# Work function and surface energy of films that contain gallium

Calculations with PBEsol, run in GPAW 26.7.0, supplied the work function and surface energy of the 7 films that contain gallium collected in the table below.

```
crystal          crystal structure    film  work function (eV)  surface energy (J/m²)
Al2Ga(100)                    C2/m  21.1 Å                4.13                  0.761
BaZnGaPt(11-20)                R3m   6.6 Å                2.86                  0.808
LiGa2Ir(110)               Heusler   4.3 Å                3.81                  1.140
YGa3(0001)                P6_3/mmc   9.0 Å                3.69                  1.175
YGa3Pt(100)                  I-4m2   4.1 Å                4.18                  1.250
Al2GaNi2(11-20)               P3m1   8.0 Å                4.79                  1.762
Ga3Fe(001)                P4_2/mnm  13.0 Å                4.55                  1.943
```

BaZnGaPt(11-20) has the smallest work function in the table (2.86 eV), and Al2GaNi2(11-20) the largest (4.79 eV). Broadly speaking, a higher surface energy goes hand in hand with a larger work function in this table. YGa3(0001) and Al2Ga(100) go against the tendency: YGa3(0001) has the higher surface energy of the two (1.175 J/m² against 0.761 J/m²), while its work function is smaller (3.69 eV against 4.13 eV).